The formation energy and Young's modulus of crystals of 5 elements

The table lists the formation energy and Young's modulus of 14 crystals of 5 elements, all calculated with PET-OMAD-S in UPET.

<table>
<tr><th>crystal</th><th>structure</th><th>formation energy (eV/atom)</th><th>Young's modulus (GPa)</th></tr>
<tr><td>TaW3Mo2B2P2</td><td>Pm</td><td>-0.36</td><td>257</td></tr>
<tr><td>ZrHfTi2Si2Ge2</td><td>Pm</td><td>-0.82</td><td>202</td></tr>
<tr><td>Al6Ga4In2As3P9</td><td>P1</td><td>-0.41</td><td>98</td></tr>
<tr><td>Zn2Cu4SiGeS8</td><td>C2</td><td>-0.55</td><td>92</td></tr>
<tr><td>Al5GaIn6As2P10</td><td>P1</td><td>-0.35</td><td>87</td></tr>
<tr><td>Al3GaSbAs2P</td><td>Pm</td><td>-0.32</td><td>86</td></tr>
<tr><td>AlGa2InSbAs3</td><td>Cm</td><td>-0.25</td><td>78</td></tr>
<tr><td>ZnCu4HgSi2Se8</td><td>C2</td><td>-0.32</td><td>70</td></tr>
<tr><td>Al2Ga2In4Sb3As5</td><td>Pm</td><td>-0.17</td><td>61</td></tr>
<tr><td>AlGaIn6Sb4As4</td><td>Pm</td><td>-0.14</td><td>59</td></tr>
<tr><td>Zn3CdTe2SeS</td><td>Cm</td><td>-0.51</td><td>57</td></tr>
<tr><td>AlAgSiTe3Se</td><td>P1</td><td>-0.26</td><td>47</td></tr>
<tr><td>HfCuAgHgS4</td><td>I-4</td><td>-0.61</td><td>42</td></tr>
<tr><td>CsRbZrI3Br3</td><td>C2</td><td>-1.59</td><td>12</td></tr>
</table>

The formation energy ranges from -1.59 eV/atom for CsRbZrI3Br3 to -0.14 eV/atom for AlGaIn6Sb4As4. In this table, the formation energy and the Young's modulus show no clear relation. The 7 crystals that contain aluminium have a mean formation energy of -0.27 eV/atom, the others one of -0.68 eV/atom.